Calculated elastic constant C13, Young's modulus and formation energy of crystals of space group P3m1 that contain iridium

For 11 crystals of space group P3m1 that contain iridium we calculated the elastic constant C13, Young's modulus and formation energy with PET-OMat-S, using UPET, and collected the results in the table below.

```
crystal,C13 (GPa),Young's modulus (GPa),formation energy (eV/atom)
Co5Ag6Ir,81,118.11,0.31
NiPd2IrSi2,140,119.96,-0.50
Ni2PtIrSi2,127,144.64,-0.48
Ag2RhIr,91,158.82,0.16
AlCuIr,112,169.85,-0.24
Al3CuIr,67,184.74,-0.59
Al3NiIrRu,114,232.29,-0.78
NiPtIr2,179,246.59,0.06
AlCuIr2,117,258.17,-0.14
Ni2CuIr3,153,268.71,0.10
Co7Ir3,104,281.04,0.04
```

We see no clear connection between the elastic constant C13 and the formation energy of these crystals.